## Exercise: density of states near the Fermi level, volume per atom and formation energy for a set of crystals that contain molybdenum

We calculated the density of states near the Fermi level, volume per atom and formation energy for 7 crystals that contain molybdenum with PBE in VASP 6.6.1. The results are given in the table. The mean atomic mass needed no calculation of the kind described above, since it followed from the formula alone.

| crystal | mean atomic mass (u) | DOS within 0.2 eV of the Fermi level (states/eV per atom) | volume per atom (Å³) | formation energy (eV/atom) |
|---|---|---|---|---|
| W3Mo5 (Im-3m) | 129 | 0.567 | 15.9 | -0.004 |
| Co2RuMo3Si3 (P3m1) | 66 | 0.640 | 15.1 | -0.091 |
| Mo2SiGe3 (Amm2) | 73 | 0.193 | 14.9 | -0.204 |
| TiMoSi2Ge2 (C2) | 58 | 0.455 | 14.8 | -0.340 |
| ZnMo3N (Pm-3m) | 73 | 0.683 | 13.8 | -0.087 |
| MoSnO4 (Cmmm) | 46 | 0.317 | 12.2 | -1.668 |
| HfTi2MoC4 (P2/m) | 52 | 0.385 | 10.8 | -0.697 |

Reading down the column, we found the highest formation energy for W3Mo5 (-0.004 eV/atom) and the lowest formation energy for MoSnO4 (-1.668 eV/atom). On the whole, the formation energy was higher where the mean atomic mass was higher. For Mo2SiGe3 compared with Co2RuMo3Si3, the tendency was reversed. The mean atomic mass was 73 u against 66 u, while the formation energy was -0.204 eV/atom against -0.091 eV/atom, so Mo2SiGe3 had the higher mean atomic mass and still the lower formation energy.